Computed density of states near the Fermi level, density and formation energy for a set of crystals that contain zirconium

For 19 crystals that contain zirconium, the density of states near the Fermi level, density and formation energy were calculated with PBEsol in VASP 6.6.1. The results follow.

| crystal | structure | DOS within 0.2 eV of the Fermi level (states/eV per atom) | density (g/cm³) | formation energy (eV/atom) |
|---|---|---|---|---|
| Ba2ZrSnS6 | P4/mmm | 0.2 | 4.513 | -1.4144 |
| ZrAlN2 | P-3m1 | 0.2 | 5.856 | -1.3310 |
| Zr2AlInN4 | Cmmm | 0.3 | 6.874 | -1.0520 |
| ZrTi3Si2Ge2 | Pm | 0.4 | 5.731 | -0.7775 |
| ZrMoSi3Ge | Amm2 | 0.4 | 6.319 | -0.4211 |
| ZrPtSiP | P4/nmm | 0.4 | 9.000 | -0.7783 |
| SrZrFe2O6 | R32 | 0.4 | 6.033 | -2.1997 |
| Zr3Cu4Pb2 | P-62m | 0.4 | 9.726 | -0.1251 |
| ZrNb4C2N3 | P-6m2 | 0.5 | 7.841 | -0.8907 |
| ZrTaSi2 | R-3m | 0.6 | 7.674 | -0.4330 |
| ZrP2 | P6/mmm | 0.6 | 5.325 | -0.4672 |
| SrZrFe4Ge4 | C2/m | 0.7 | 7.206 | -0.3401 |
| Zr3Al | Cu3Au type | 0.7 | 6.150 | -0.3210 |
| ZrTiNiSi3 | Amm2 | 0.7 | 5.283 | -0.6084 |
| ZrCrMo2 | P2/m | 0.8 | 8.947 | 0.1595 |
| ScZrMnCo | P4mm | 0.8 | 6.792 | -0.1719 |
| Zr3Al | P6_3/mmc | 0.8 | 6.118 | -0.3007 |
| Zr3Nb3SnSb | R3 | 1.4 | 8.358 | -0.3130 |
| ZrTiTaV | Pmm2 | 1.5 | 8.977 | 0.1434 |

No crystal in the table exceeds the formation energy of ZrCrMo2, which is 0.1595 eV/atom. None falls below that of SrZrFe2O6, which is -2.1997 eV/atom. A higher density of states near the Fermi level generally goes with a higher formation energy. Compare ZrTiNiSi3 and Zr3Cu4Pb2. The density of states near the Fermi level is higher for ZrTiNiSi3 (0.7 states/eV per atom) than for Zr3Cu4Pb2 (0.4 states/eV per atom), while the formation energy is lower for ZrTiNiSi3 (-0.6084 eV/atom) than for Zr3Cu4Pb2 (-0.1251 eV/atom). For the 3 entries that contain nitrogen, the mean formation energy comes to -1.0912 eV/atom. For the rest it is -0.5230 eV/atom.